Below are the formation energy, elastic constant C44 and mean nearest-neighbour distance of 14 crystals that contain molybdenum. All values come from PET-OMat-S calculations run in UPET 0.3.1.

```
crystal     structure  formation energy (eV/atom)  C44 (GPa)  mean nearest-neighbour distance (Å)
MoTe2            Pa-3                      0.1276         20                               2.7721
AgMo3           Pm-3n                      0.4115         21                               2.5955
Li2Cu2MoS4      I-42m                     -0.5531         23                               2.3423
TiMoGe           P3m1                      0.0038         32                               2.6144
W3MoN4           P3m1                     -0.1936         53                               2.0104
Li12CrMoN8      P-4m2                     -0.7819         65                               1.9440
NbCr2MoN2        P4mm                     -0.4838        106                               2.0522
Ni2CuMo       Heusler                      0.0929        114                               2.5166
Ta2NbMo2C5     I4/mmm                     -0.3035        129                               2.2010
TaW6Mo           R-3m                     -0.0551        132                               2.7448
Pt4Mo            I4/m                     -0.2969        137                               2.7512
NbMoN2           R-3m                     -0.5086        148                               2.1848
CoPtMo2        I4/mmm                     -0.1410        152                               2.6692
NbAl2Mo3N6       P3m1                     -0.6777        205                               2.0947
```

Across the table, the formation energy tends to be higher in crystals whose mean nearest-neighbour distance is larger. The tendency does not hold for Li2Cu2MoS4 and W3MoN4. Although the mean nearest-neighbour distance of Li2Cu2MoS4, 2.3423 Å, is larger than that of W3MoN4, 2.0104 Å, its formation energy of -0.5531 eV/atom is lower than the -0.1936 eV/atom of W3MoN4.